## Results for crystals that contain oxygen: band gaps

The following table holds calculated values of the band gaps for 9 crystals that contain oxygen. The calculations were done with r2SCAN in GPAW. Before these calculations, the structures were relaxed with PBE. Unlike the other columns, the mean atomic mass follows from the formula and not from the calculations. Calculations of this kind do not show whether all of these crystals can be made, and some of them exist only on paper.

| crystal | structure | mean atomic mass (u) | band gap (eV) |
|---|---|---|---|
| LaYSc2O6 | R32 | 41.4 | 4.5 |
| Li2O | antifluorite | 10.0 | 5.7 |
| HfTiPb2O6 | P4mm | 73.7 | 2.0 |
| GeSnO4 | Pmn2_1 | 42.6 | 1.3 |
| Ti3NbO8 | P2/m | 30.4 | 0.0 |
| ZnCdO2 | Pmc2_1 | 52.4 | 0.4 |
| NaLaTi2O6 | P4/mmm | 35.4 | 2.4 |
| ZnCdO2 | P4/mmm | 52.4 | 0.0 |
| WSi2GeO8 | Pm | 36.7 | 0.0 |

No clear relation between the band gap and the mean atomic mass can be seen in this table.